Table of volume per atom and density for crystals that contain selenium

My calculations with rev-vdW-DF2 in CP2K 2026.2 gave the volume per atom and density of the 15 crystals that contain selenium shown in the table. I added the mean atomic mass for comparison. It is taken from the formula and is not an output of the calculations.

```
crystal    structure  volume per atom (Å³)  density (g/cm³)  mean atomic mass (u)
SeS3           Im-3m                 18.78             3.87                    44
SeS           P4/mmm                 20.18             4.57                    56
SrMg3Se4       Pm-3m                 24.40             4.05                    60
MgZnSe2        P-4m2                 25.32             4.06                    62
VGaCu4Se8         C2                 22.53             5.30                    72
CdPSe3           R-3                 25.21             5.01                    76
ReSnSeS3        P3m1                 21.05             6.31                    80
ZnIn2Se4         I-4                 27.56             5.26                    87
PdSe2           Pbca                 20.51             7.14                    88
WMoSe3S       P2_1/m                 20.24             7.50                    91
BaSe3         P4/mbm                 27.78             5.59                    94
WSn3Se8        P-3m1                 25.56             6.34                    98
HgSnSe2        P-6m2                 36.06             5.49                   119
HfTeSe          P3m1                 28.09             7.59                   128
Hg2TeSe          R3m                 33.78             7.47                   152
```

I found the highest density for HfTeSe, at 7.59 g/cm³, while the lowest belongs to SeS3, at 3.87 g/cm³. Crystals with a higher mean atomic mass mostly have a higher density as well, though this is a tendency and not a strict rule.

I noticed at least one case that does not fit. With 119 u, the mean atomic mass of HgSnSe2 is higher than the 88 u of PdSe2, but the density of HgSnSe2 is lower, at 5.49 g/cm³ against 7.14 g/cm³. Density is the mean atomic mass divided by the volume per atom. For HgSnSe2 the volume per atom is 36.06 Å³, and for PdSe2 it is 20.51 Å³. This is why HgSnSe2 is less dense than PdSe2, even though its atoms are heavier. The mean atomic mass is almost equal for ZnIn2Se4 (87 u) and PdSe2 (88 u). Their density, however, differs clearly: 5.26 g/cm³ for ZnIn2Se4 and 7.14 g/cm³ for PdSe2. Not all of these crystals are necessarily possible to make, and calculations like mine cannot show which are. Some exist only on paper.